### Computed density of states near the Fermi level and work function of films that contain ruthenium

Below are the density of states near the Fermi level and work function of 10 films that contain ruthenium. None of these numbers are measured. They come from r2SCAN calculations done in GPAW 26.7.0.

\begin{tabular}{lrrrr}
\hline
crystal & crystal structure & film & DOS within 0.2 eV of the Fermi level (states/eV per atom) & work function (eV) \\
\hline
GaRu3(100) & I4/mmm & 5.6 Å & 1.46 & 4.796 \\
NbAlRu2(110) & P4/mmm & 4.4 Å & 0.96 & 4.601 \\
NiRuMo(100) & C2/m & 9.3 Å & 0.94 & 4.411 \\
Ti2CuRu(110) & P4/mmm & 6.5 Å & 0.91 & 4.379 \\
TaNbRu2(110) & P4/mmm & 8.6 Å & 0.90 & 4.679 \\
RuC2(100) & Pmmn & 3.8 Å & 0.79 & 4.777 \\
RuWO4(100) & Cmmm & 10.2 Å & 0.58 & 5.731 \\
RuO2(100) & rutile & 11.2 Å & 0.55 & 5.810 \\
Al6CuRu2(100) & C2/m & 16.7 Å & 0.31 & 3.986 \\
PdRuSiGe(100) & P2\_1 & 14.4 Å & 0.28 & 4.407 \\
\hline
\end{tabular}

The work function does not say much about the density of states near the Fermi level here. The two do not follow any clear pattern. The work function is largest for RuO2(100), with 5.810 eV, and smallest for Al6CuRu2(100), with 3.986 eV.